The table that follows reports the lattice parameter b, minimum direct gap and mean nearest-neighbour distance of 19 crystals of space group P2/m, each calculated with r2SCAN+D3(BJ) in the unnamed code.

| crystal | b (Å) | minimum direct gap (eV) | mean nearest-neighbour distance (Å) |
|---|---|---|---|
| Sc4S3O3 | 3.34 | 0.4 | 2.240 |
| SnSeS | 3.74 | 1.3 | 2.622 |
| NaScZn4N4 | 3.34 | 1.3 | 2.062 |
| Bi4Te4SeS | 4.28 | 0.6 | 3.031 |
| PtSnSe2S2 | 3.70 | 1.4 | 2.469 |
| Sb4Se3S3 | 3.95 | 0.3 | 2.717 |
| Bi4Te3S3 | 4.20 | 0.5 | 2.848 |
| SiSeS | 3.38 | 1.1 | 2.357 |
| BiSbTe3 | 4.33 | 0.5 | 3.046 |
| Sb4Te4SeS | 4.17 | 0.2 | 2.952 |
| ZrSeS | 3.73 | 1.0 | 2.605 |
| HfTiSe2S2 | 3.58 | 0.4 | 2.502 |
| GeSeS | 3.51 | 0.4 | 2.458 |
| Al4Se3S3 | 3.56 | 1.2 | 2.399 |
| YSc2InN4 | 3.28 | 1.2 | 2.279 |
| HfPtS4 | 3.59 | 1.2 | 2.439 |
| In4Se3S3 | 3.88 | 0.8 | 2.614 |
| ZrHf2TiS8 | 3.59 | 0.8 | 2.499 |
| ZrSnS4 | 3.65 | 1.0 | 2.554 |

Among these crystals, BiSbTe3 has the largest mean nearest-neighbour distance at 3.046 Å, while NaScZn4N4 has the smallest at 2.062 Å. As a rule, though not without exceptions, a larger lattice parameter b goes along with a larger mean nearest-neighbour distance in this set. The trend does not hold for PtSnSe2S2 and HfTiSe2S2. Although the lattice parameter b of PtSnSe2S2, 3.70 Å, is larger than that of HfTiSe2S2, 3.58 Å, its mean nearest-neighbour distance is smaller, at 2.469 Å against 2.502 Å. The series SiSeS 2.357 Å, GeSeS 2.458 Å, SnSeS 2.622 Å differs only in one element, which descends its group, and the mean nearest-neighbour distance rises with each step.